The following table contains calculated band gap and mean nearest-neighbour distance for 10 crystals that contain tellurium. The calculations were done with r2SCAN in VASP.

| crystal | band gap (eV) | mean nearest-neighbour distance (Å) |
|---|---|---|
| In2Te3 (I4_1md) | 1.62 | 2.776 |
| Ge3PbTe4 (Pm) | 0.67 | 2.849 |
| Al3In5Te8 (C2) | 0.19 | 2.774 |
| Ti2Te3 (P-31c) | 0.00 | 2.780 |
| CdPb3Te3Se (Pmmm) | 0.00 | 3.100 |
| BiSbTe4 (C2/m) | 0.00 | 3.100 |
| TlAgTe2 (I-4m2) | 0.00 | 2.990 |
| Zn3CdTe4 (Pm-3m) | 0.00 | 2.916 |
| InPb4Te5 (I4/mmm) | 0.00 | 3.224 |
| La3TeS2 (I4/mmm) | 0.00 | 2.948 |

There is a general tendency for the band gap to be smaller when the mean nearest-neighbour distance is larger. This does not hold for In2Te3 and Al3In5Te8. Although the mean nearest-neighbour distance of In2Te3 is larger (2.776 Å compared with 2.774 Å), its band gap of 1.62 eV is larger than the 0.19 eV of Al3In5Te8. In this set, the mean nearest-neighbour distance is largest for InPb4Te5 and smallest for Al3In5Te8. Although their mean nearest-neighbour distances are almost equal, at 2.776 Å for In2Te3 and 2.774 Å for Al3In5Te8, the band gap differs clearly: 1.62 eV against 0.19 eV.